### Calculated maximum shift of a host atom and density of states near the Fermi level for carbon vacancies in crystals that contain carbon

Calculated maximum shift of a host atom and density of states near the Fermi level of 12 carbon vacancies in crystals that contain carbon are collected in the table. All values were obtained with r2SCAN in VASP 6.6.1.

| crystal | crystal structure | defect | max. shift of a host atom (Å) | DOS within 0.4 eV of the Fermi level (states/eV per atom) |
|---|---|---|---|---|
| HfWC | P3m1 | C vacancy, cell of 26 atoms | 0.1 | 0.42 |
| HfTaAlC | P-3m1 | C vacancy (next to 6 Ta), cell of 31 atoms | 0.0 | 0.40 |
| TiTaCN | R3m | C vacancy, cell of 27 atoms | 0.1 | 0.37 |
| TaNb2C3 | I4/mmm | C vacancy (next to 5 Nb and 1 Ta), cell of 29 atoms | 0.1 | 0.36 |
| Hf5Si2C3 | R-3m | C vacancy (site 2 of 2), cell of 29 atoms | 0.3 | 0.35 |
| TaW2C3 | P-6m2 | C vacancy (next to 6 W), cell of 23 atoms | 0.1 | 0.31 |
| WSiC2 | P3m1 | C vacancy (next to 4 W), cell of 31 atoms | 0.3 | 0.27 |
| Hf3CN2 | P2_1/m | C vacancy, cell of 23 atoms | 0.1 | 0.26 |
| ZrHfC2 | P4/mmm | C vacancy (next to 4 Hf and 2 Zr), cell of 31 atoms | 0.1 | 0.18 |
| Si2GeSnC2 | P3m1 | C vacancy (next to 4 Si), cell of 23 atoms | 1.3 | 0.17 |
| Ge3C | P-6m2 | C vacancy, cell of 31 atoms | 0.3 | 0.16 |
| Si5C3 | P3m1 | C vacancy (site 2 of 3), cell of 31 atoms | 1.2 | 0.09 |

The density of states near the Fermi level spans from 0.09 states/eV per atom for the C vacancy in Si5C3 to 0.42 states/eV per atom for the C vacancy in HfWC. Where the density of states near the Fermi level is higher, the maximum shift of a host atom is usually smaller. The C vacancy in Hf5Si2C3 departs from this trend. Its density of states near the Fermi level is higher than that of the C vacancy in ZrHfC2 (0.35 states/eV per atom against 0.18 states/eV per atom), yet its maximum shift of a host atom is larger (0.3 Å against 0.1 Å). Averaged over the 4 crystals that contain tantalum, the density of states near the Fermi level is 0.36 states/eV per atom, against 0.24 states/eV per atom for the other crystals.